Each row of the table corresponds to one of 16 crystals that contain tin and gives its shear modulus and minimum optical phonon frequency. The values were calculated with MACE-MPA-0 using MACE 0.3.16.

```
crystal                shear modulus (GPa)  min. optical phonon at Γ (cm⁻¹)
LiTbSn (half-Heusler)                31.64                           107.28
Sn3N4 (Fd-3m)                        78.67                            95.41
FeNi2Sn3 (Cmmm)                      59.30                            82.41
Zr2Sn3O10 (Cmmm)                     84.28                            64.73
SnSiO4 (Cc)                          15.62                            47.87
CdSnS3 (R-3)                         14.94                            42.92
ZnCdSn2Sb4 (I-4)                     12.95                            33.01
Ni4Ag2Au3Sn3 (P-3m1)                 16.88                            32.11
Sc2Sn2O7 (Fd-3m)                     98.87                            32.03
Ni3Sn2IN (R3m)                       20.87                            29.32
BaSr2Sn3O9 (Cmmm)                    83.93                           −83.10
Ba4Sn5PbO15 (P4/mmm)                 81.75                           −94.38
TaSn2BiO6 (R-3)                      19.80                           −94.67
Hf4Cd3SnO12 (Im-3)                   79.86                          −110.17
BaCaSn2O6 (Fm-3m)                    85.26                          −194.01
SnSiO4 (P-3m1)                       14.28                          −234.01
```

The minimum optical phonon frequency ranges from −234.01 cm⁻¹ for SnSiO4 (P-3m1) up to 107.28 cm⁻¹ for LiTbSn. In this table, the minimum optical phonon frequency and the shear modulus show no clear relation to each other.

Ni4Ag2Au3Sn3 and Sc2Sn2O7 have nearly the same minimum optical phonon frequency, 32.11 cm⁻¹ and 32.03 cm⁻¹, but clearly different shear moduli, 16.88 GPa and 98.87 GPa. The mean minimum optical phonon frequency is −73.97 cm⁻¹ among the 9 crystals that contain oxygen and 60.35 cm⁻¹ among the rest. By convention, imaginary phonon frequencies appear in the tables as negative values, so a negative entry signals that the structure is unstable in this form. These results do not establish that all of the crystals can be made. Some of them exist only on paper.